For 16 crystals of space group I-4, the birefringence and elastic constant C13 were calculated with PBEsol using VASP, and the results are collected below.

```
crystal     birefringence, extraordinary less ordinary index  C13 (GPa)
HfTiS4                                                 0.137       12.2
SiGeS4                                                 0.051       24.5
GaPO4                                                  0.013       20.2
CdSO4                                                  0.010       11.3
Si5SnN8                                                0.002      188.1
Ga2CdS4                                               -0.001       34.6
Mg5Te4Se                                              -0.002       33.7
YTaSi2O8                                              -0.040      147.5
Hf2SiGeO8                                             -0.040      150.3
YTaGe2O8                                              -0.087      134.2
YTaSiGeO8                                             -0.089      132.4
CaAl2Se4                                              -0.113       20.9
ZrHfTiSiO8                                            -0.120      138.7
YV2InO8                                               -0.120      111.4
YPS4                                                  -0.223       20.1
AlGaS5                                                -0.669       15.0
```

Values of elastic constant C13 range from 11.3 GPa for CdSO4 to 188.1 GPa for Si5SnN8. Compared across the table, birefringence and elastic constant C13 follow no evident pattern. The mean elastic constant C13 is 130.2 GPa among the 6 crystals that contain silicon and 41.4 GPa among the rest.